## Computed bulk modulus and formation energy for a set of crystals that contain cadmium

The table below lists the bulk modulus and formation energy of 8 crystals that contain cadmium. All values were calculated with PET-OMAD-S+D3(BJ) using UPET.

| crystal | structure | bulk modulus (GPa) | formation energy (eV/atom) |
|---|---|---|---|
| NaCdP | P6_3mc | 33.22 | −0.2026 |
| Cd2Hg2Te3S | Pm | 48.67 | −0.2022 |
| Zn3Cd2HgTe3Se3 | P31m | 51.70 | −0.2970 |
| Cd5Te2Se2S | R3m | 51.93 | −0.4069 |
| ZnCd3Te2Se2 | Pm | 51.98 | −0.3804 |
| Zn2Cd2Te3Se | C2 | 52.04 | −0.3456 |
| Cd4TeSe2S | Pmm2 | 54.87 | −0.4593 |
| Mg3ZnCd4S8 | Pm | 64.00 | −0.9939 |

- If we compare the bulk modulus with the formation energy, we see a general tendency for a higher bulk modulus to come with a lower formation energy.
- Zn2Cd2Te3Se and Cd5Te2Se2S are one example that goes against this tendency. Zn2Cd2Te3Se has the higher bulk modulus (52.04 GPa against 51.93 GPa), but its formation energy is higher: −0.3456 eV/atom against −0.4069 eV/atom.
- Among the crystals in the table, Cd2Hg2Te3S has the highest formation energy (−0.2022 eV/atom), and Mg3ZnCd4S8 has the lowest formation energy (−0.9939 eV/atom).